Below you'll find formation energy, volume per atom and Debye temperature for 17 crystals of three elements. These are calculated values (PBE, run in VASP).

```
crystal                    formation energy (eV/atom)  volume per atom (Å³)  elastic Debye temperature (K)
ZrAlC2 (P4/mmm)                               -0.0156                  11.8                          651.8
La3InB (Pm-3m)                                -0.1802                  30.4                          210.1
Al6Sb5P (Cm)                                  -0.2185                  28.4                          305.5
B3P2N (P3m1)                                  -0.2307                   9.9                         1056.5
Mo2AsP (Pmn2_1)                               -0.4054                  15.5                          464.6
Ta2NbSi6 (C222)                               -0.5041                  14.7                          569.7
GaAlN2 (Pmn2_1)                               -0.9328                  11.2                          728.1
AlB3N4 (P-43m)                                -0.9578                   7.1                         1436.0
Al3Rh2Ir (P-3m1)                              -1.0386                  13.6                          443.1
CsTlI2 (P-3m1)                                -1.1933                  52.5                           86.4
GaCuO2 (P6_3/mmc)                             -1.3225                  11.4                          460.0
Zn2SnO4 (spinel)                              -1.4084                  12.0                          402.2
Na4ICl3 (Pm-3m)                               -1.6651                  26.3                          240.3
ScTi3N4 (Pm-3m)                               -1.7573                  10.0                          913.7
SrSnO3 (cubic perovskite)                     -2.1756                  13.9                          521.9
Al2CuO4 (spinel)                              -2.2663                   9.7                          486.9
HfGeO4 (F-43m)                                -2.4498                  26.1                          262.7
```

As a rule, a higher Debye temperature goes along with a smaller volume per atom in this table, though it doesn't hold for every pair. It doesn't hold for Ta2NbSi6 and GaCuO2. With 569.7 K against 460.0 K, Ta2NbSi6 has the higher Debye temperature of the two, yet its volume per atom (14.7 Å³) is larger than that of GaCuO2 (11.4 Å³). AlB3N4 has the highest Debye temperature in the table (1436.0 K), and CsTlI2 has the lowest Debye temperature (86.4 K).